The table below gives the electron affinity, minimum direct gap and ionisation energy for 7 sheets that contain oxygen, all of them calculated with LDA in Quantum ESPRESSO. For the geometries, I used structures relaxed beforehand with a different method, PBE+D3(BJ).

| crystal | form | electron affinity (eV) | minimum direct gap (eV) | ionisation energy (eV) |
|---|---|---|---|---|
| CdPb3O4 | single layer | 2.91 | 1.69 | 4.3 |
| Sb2S2O | single layer | 4.47 | 0.29 | 4.7 |
| PbO | 4 layers | 2.95 | 2.27 | 5.0 |
| NbI2O | 2 layers | 4.76 | 0.68 | 5.4 |
| NbIBrO | 2 layers | 4.80 | 0.70 | 5.5 |
| WMoO4 | single layer | 5.77 | 1.70 | 6.9 |
| AsPO4 | 3 layers | 5.00 | 4.07 | 9.0 |

Crystals with a larger electron affinity tend to have a higher ionisation energy as well, although the trend is not strict. An exception is Sb2S2O: its electron affinity of 4.47 eV is larger than that of PbO (2.95 eV), but its ionisation energy is lower, 4.7 eV compared with 5.0 eV. I find the highest ionisation energy for AsPO4 (9.0 eV) and the lowest ionisation energy for CdPb3O4 (4.3 eV).